Here I report calculated volume per atom, density and Fermi velocity for 6 crystals that contain copper. All values come from PBE calculations carried out in CP2K.

```
crystal   structure  volume per atom (Å³)  density (g/cm³)  mean Fermi velocity (×10⁵ m/s)
CuRu      CsCl type                 13.04           10.480                            3.70
TaCu2Ru      P4/mmm                 14.00           12.134                            3.57
AlCuPt2       I-4m2                 14.43           13.830                            6.33
CuW2       fluorite                 16.42           14.540                            4.47
CuAuPtSn      F-43m                 17.22           13.848                            8.24
Mg2CuGe       F-43m                 17.76            4.319                            9.07
```

I find the largest volume per atom for Mg2CuGe and the smallest for CuRu, at 17.76 Å³ and 13.04 Å³ respectively. In general, the volume per atom is larger where the Fermi velocity is higher, although the trend is not strict. An exception: CuRu has a higher Fermi velocity than TaCu2Ru (3.70 ×10⁵ m/s against 3.57 ×10⁵ m/s), yet its volume per atom of 13.04 Å³ is smaller than the 14.00 Å³ of TaCu2Ru.